Fermi velocity and net spin moment per atom of crystals of two elements

Below are the Fermi velocity and net spin moment per atom of 11 crystals of two elements. The calculations used r2SCAN as implemented in GPAW 26.7.0. These calculations start from structures relaxed with PBEsol. Unlike the other columns, the mean atomic mass is fixed by the formula alone.

| crystal | structure | mean Fermi velocity (×10⁵ m/s) | net moment per atom (μB) | mean atomic mass (u) |
|---|---|---|---|---|
| CoSi | Pmmn | 4.3 | 0.28 | 43.5 |
| Co3Rh | P-6m2 | 3.9 | 1.54 | 69.9 |
| NiO | zinc blende | 2.1 | 1.00 | 37.3 |
| Fe3Sb | Cu3Au type | 4.9 | 2.01 | 72.3 |
| AlFe | CsCl type | 3.2 | 0.39 | 41.4 |
| CoO | rock salt | 1.0 | 1.50 | 37.5 |
| FePt3 | Cu3Au type | 4.4 | 1.16 | 160.3 |
| FeNi | R-3m | 3.9 | 1.74 | 57.3 |
| TiAu2 | I4/mmm | 3.2 | 0.16 | 147.3 |
| FeSi | P6_3/mmc | 3.9 | 0.94 | 42.0 |
| Fe3Pb | Fm-3m | 3.1 | 1.91 | 93.7 |

In this table the mean atomic mass and the net spin moment per atom show no clear relation.